Here are 14 sheets that contain sulfur with their mean nearest-neighbour distance and minimum direct gap. Every value comes from a WC calculation run in SIESTA.

| crystal | mean nearest-neighbour distance (Å) | minimum direct gap (eV) |
|---|---|---|
| ZrHfSe2S2 | 2.58 | 0.528 |
| BiSb5S9 | 2.72 | 0.849 |
| GeBiSbS4 | 2.65 | 0.930 |
| Sb4Te3Se2S | 2.91 | 0.993 |
| Sn2SeS | 2.66 | 1.036 |
| HfSn3S8 | 2.58 | 1.170 |
| ZrSeS | 2.60 | 1.185 |
| Al4TeSeS2 | 2.39 | 1.342 |
| Mo2TeS3 | 2.46 | 1.503 |
| Mo2Se3S | 2.47 | 1.558 |
| PtSeS | 2.45 | 1.607 |
| MoSeS | 2.46 | 1.655 |
| PtS2 | 2.40 | 1.908 |
| Pt2SnS6 | 2.42 | 2.007 |

Look down the table and a trend appears: crystals whose minimum direct gap is larger usually have a mean nearest-neighbour distance that is smaller. The trend does not hold for MoSeS and Al4TeSeS2. With 1.655 eV against 1.342 eV, MoSeS is the one whose minimum direct gap is larger, but its mean nearest-neighbour distance is larger (2.46 Å against 2.39 Å). The same thing happens with Sn2SeS and ZrHfSe2S2. With 1.036 eV, Sn2SeS has the larger minimum direct gap of the two (ZrHfSe2S2 has 0.528 eV), and still its mean nearest-neighbour distance is larger, at 2.66 Å against 2.58 Å for ZrHfSe2S2. On average, the minimum direct gap is 1.841 eV for the 3 crystals that contain platinum and 1.159 eV for the others.